### The static permittivity, maximum zone-centre phonon frequency without LO shift and mean nearest-neighbour distance of crystals that contain germanium

The table lists the static permittivity, maximum zone-centre phonon frequency without LO shift and mean nearest-neighbour distance of 12 crystals that contain germanium, calculated with PBEsol in the unnamed plane-wave code.

```
crystal,static relative permittivity,"max. phonon at Γ, no LO shift (cm⁻¹)",mean nearest-neighbour distance (Å)
SiGeO4 (C222_1),5,1089.3,1.648
LiGeBO4 (I-4),7,922.1,1.590
GeO2 (P3_121),6,902.6,1.754
Ge3N4 (Fd-3m),16,825.6,1.925
GeO2 (Pbca),13,813.9,1.875
GeSiC2 (P3m1),11,797.8,1.909
ZrGePb2O6 (Amm2),57,737.4,1.986
MgGeO3 (R-3),11,685.0,1.903
CaGeO3 (R-3),12,679.3,1.967
GeF3 (Fm-3m),18,592.6,1.867
GeSe2 (I-42d),12,289.3,2.375
TaIrGe (half-Heusler),26,209.2,2.581
```

A larger mean nearest-neighbour distance mostly goes with a higher static permittivity. A counterexample is CaGeO3, whose mean nearest-neighbour distance of 1.967 Å is larger than the 1.867 Å of GeF3, while its static permittivity, 12, is lower than the 18 found for GeF3. GeSe2 likewise departs from the trend. With a larger mean nearest-neighbour distance than Ge3N4 (2.375 Å against 1.925 Å), it has a static permittivity that is lower, 12 against 16. The mean nearest-neighbour distance hardly separates ZrGePb2O6 from CaGeO3, at 1.986 Å and 1.967 Å, while the static permittivity does, at 57 and 12. At the extremes of static permittivity stand ZrGePb2O6 with 57 and SiGeO4 with 5.